Using r2SCAN in VASP 6.6.1, we computed the ionisation energy and band gap of 10 films with (010) faces that contain oxygen. The table summarizes what came out.

| crystal | crystal structure | film | ionisation energy (eV) | band gap (eV) |
|---|---|---|---|---|
| Y2O3(010) | Pccn | 18.2 Å | 3.945 | 2.4 |
| Sr2FeO3(010) | Immm | 7.6 Å | 2.235 | 0.5 |
| Na3PN2O6(010) | Imm2 | 5.2 Å | 5.378 | 2.9 |
| SiGeO4(010) | Pc | 14.2 Å | 8.309 | 3.5 |
| In2O3(010) | Pbcn | 11.0 Å | 6.580 | 0.7 |
| HfO2(010) | Pca2_1 | 10.0 Å | 7.386 | 4.1 |
| Ta2O5(010) | Cmmm | 13.1 Å | 5.869 | 1.4 |
| Na2LiRh3O6(010) | C2/m | 9.4 Å | 3.629 | 0.2 |
| LiHC2O2(010) | P-1 | 14.1 Å | 6.607 | 3.4 |
| LiBO2(010) | P2_1/c | 6.6 Å | 6.669 | 6.0 |

In most rows, a larger band gap is paired with a higher ionisation energy. Treat this as a tendency, not a rule. When Y2O3(010) and In2O3(010) are compared, the tendency is reversed: Y2O3(010) has the larger band gap, 2.4 eV against 0.7 eV, yet its ionisation energy is lower, 3.945 eV against 6.580 eV. LiBO2(010) and SiGeO4(010) are a further exception. The band gap is larger for LiBO2(010) (6.0 eV) than for SiGeO4(010) (3.5 eV), but the ionisation energy does not follow, since 6.669 eV for LiBO2(010) is lower than 8.309 eV for SiGeO4(010). The highest ionisation energy in the table belongs to SiGeO4(010), and the lowest ionisation energy belongs to Sr2FeO3(010).